**Calculated minimum direct gap, density and volume per atom of crystals that contain silicon**

Below are the minimum direct gap, density and volume per atom of 11 crystals that contain silicon. None of these numbers comes from experiment. They were all calculated in CP2K at the PBE level.

| crystal | structure | minimum direct gap (eV) | density (g/cm³) | volume per atom (Å³) |
|---|---|---|---|---|
| ZnSiBi2O6 | R3 | 2.967 | 8.30 | 12.2 |
| Hf2SiGeO8 | I-4m2 | 4.604 | 7.13 | 11.4 |
| TiSiSn2O8 | Cmm2 | 1.869 | 5.56 | 11.0 |
| PtSi3P2 | P1 | 1.156 | 5.43 | 17.4 |
| SiSnC3 | R3m | 0.307 | 5.05 | 12.0 |
| YAlSi2O7 | C2 | 4.840 | 3.82 | 11.2 |
| ZrSi2GeN4O2 | P1 | 3.163 | 3.57 | 14.3 |
| GaCuSi2O6 | C2/c | 1.985 | 3.37 | 14.1 |
| Si10GeSn | Cm | 0.501 | 3.00 | 21.8 |
| Si2SnCO8 | P3 | 2.591 | 2.86 | 15.2 |
| TiSi2SnO8 | P3 | 3.482 | 2.49 | 19.5 |

A rough rule holds in this set. A higher density tends to come with a smaller volume per atom. Treat it as a tendency only. Not every pair follows the trend. For ZnSiBi2O6 the density is 8.30 g/cm³ and the volume per atom is 12.2 Å³. For YAlSi2O7 they are 3.82 g/cm³ and 11.2 Å³. So ZnSiBi2O6 has the higher density, but its volume per atom is larger.

Why is ZnSiBi2O6 the denser one? Not because its atoms are packed closer. Its volume per atom is in fact larger. Its atoms are simply heavier, with a mean mass of 60.7 u against 25.8 u for YAlSi2O7. Which crystal has the largest volume per atom? It is Si10GeSn, at 21.8 Å³. The smallest belongs to TiSiSn2O8, at 11.0 Å³. The mean volume per atom is 13.6 Å³ for the 8 crystals that contain oxygen. It is 17.1 Å³ for the others in the table. Not all of these crystals may be possible to make. Calculations of this kind do not show it, and some exist only on paper.